The entries of the following table give the surface energy and mean nearest-neighbour distance of 14 films with (100) faces that contain molybdenum, as computed with PET-OMat-S in UPET.

```
crystal          crystal structure    film  surface energy (J/m²)  mean nearest-neighbour distance (Å)
TiMoSi2(100)                Pmn2_1   7.9 Å                  1.815                               2.4472
IrMo(100)                     Pmma   6.7 Å                  2.459                               2.6638
Mo2SiGe(100)                  P2_1   4.9 Å                  1.785                               2.4855
TiMoSi3Ge(100)                  C2   8.3 Å                  1.704                               2.5229
TaMo2(100)                    Fmmm   6.3 Å                  3.173                               2.6047
Hf2Mo2CN(100)                 Cmmm   3.5 Å                  1.894                               2.1153
NbPd2MoSi2(100)             Pmn2_1   5.6 Å                  2.148                               2.4537
Nb2W3Mo2(100)                 C2/m  14.8 Å                  2.948                               2.7195
RuMo(100)                       C2  10.5 Å                  2.597                               2.5841
CoMo2S4(100)                  C2/m  16.6 Å                  2.310                               2.2962
TaMo(100)                     Cmmm   8.1 Å                  3.033                               2.6799
WMo(100)                      Cmmm   6.3 Å                  3.491                               2.6091
FeMoAs2(100)                Pmn2_1   5.0 Å                  1.055                               2.3349
Ni4ReMo(100)                  C2/m  11.5 Å                  2.428                               2.5196
```

Sorting the crystals by mean nearest-neighbour distance reveals a general tendency for the surface energy to be higher where the mean nearest-neighbour distance is larger. Comparing TiMoSi3Ge(100) with CoMo2S4(100) shows a departure from the tendency: TiMoSi3Ge(100) has the larger mean nearest-neighbour distance (2.5229 Å versus 2.2962 Å) but the lower surface energy (1.704 J/m² versus 2.310 J/m²).